### Minimum direct gaps for a set of crystals of two elements

We calculated the minimum direct gaps of 9 crystals of two elements with RPBE in VASP and give the results in the table. Before these calculations, the structures had been relaxed with r2SCAN. Unlike the other columns, the mean atomic mass comes from the formula, not from the calculations.

```
crystal    structure  minimum direct gap (eV)  mean atomic mass (u)
GeO2          P6_222                     3.50                    35
BaO2            Pnma                     3.73                    56
AlN      zinc blende                     4.22                    20
BN          wurtzite                     8.34                    12
SiGe        wurtzite                     0.54                    50
GeO2          P3_221                     3.72                    35
AlN         wurtzite                     4.29                    20
GeO2            Pccn                     3.45                    35
GaN         wurtzite                     2.00                    42
```

The minimum direct gap is largest for BN (8.34 eV) and smallest for SiGe (0.54 eV). The mean atomic mass and the minimum direct gap tend to run against each other. A higher mean atomic mass usually comes with a smaller minimum direct gap. BaO2 and GeO2 (Pccn) go the other way. Although the mean atomic mass of BaO2 is higher (56 u versus 35 u), its minimum direct gap of 3.73 eV is larger than the 3.45 eV found for GeO2 (Pccn).